Calculated density and formation energy for crystals that contain silver

Using GPAW and PBEsol, the density and formation energy were calculated for 14 crystals that contain silver. The results are tabulated below. The mean atomic mass requires no calculation beyond the chemical formula of each crystal.

```
crystal,mean atomic mass (u),density (g/cm³),formation energy (eV/atom)
KSc2AgTe4 (P2/m),93.41,5.504,-0.9393
CsAg3Cl4 (Pm-3m),74.79,4.839,-0.5543
AlAgHg2S4 (I-42m),83.03,5.974,-0.4851
Hf4ZnAl2Ga4Ag (P-1),101.67,10.110,-0.4099
CuAgBr2 (R3m),82.81,5.472,-0.3367
InAgSe2 (R3m),95.16,5.766,-0.3047
Co2AgPd2Si5 (P4mm),57.90,7.353,-0.2466
Mg4Ag4BiSb3 (P-43m),91.91,6.661,-0.2306
Li2CdAg3 (P-3m1),74.98,7.664,-0.1840
AgAuBr2 (R3m),116.16,6.693,-0.1336
AgAuSb (P4/nmm),142.20,11.417,0.0132
Cu2AgAu (Pmm2),107.98,12.362,0.0655
Ni2Cu3Ag (Pm),69.32,9.628,0.0997
Ag2Pb2TeC (P-6m2),128.29,9.221,0.7810
```

- The formation energies and densities broadly follow each other: where the formation energy is higher, the density is mostly higher too.
- AgAuBr2 and Hf4ZnAl2Ga4Ag run counter to this tendency. AgAuBr2 has the higher formation energy of the two, -0.1336 eV/atom against -0.4099 eV/atom, but a lower density, 6.693 g/cm³ against 10.110 g/cm³.
- The highest density in the table belongs to Cu2AgAu (12.362 g/cm³), and the lowest to CsAg3Cl4 (4.839 g/cm³).
- Averaged over the 3 crystals that contain gold, the density is 10.157 g/cm³. The remaining crystals average 7.108 g/cm³.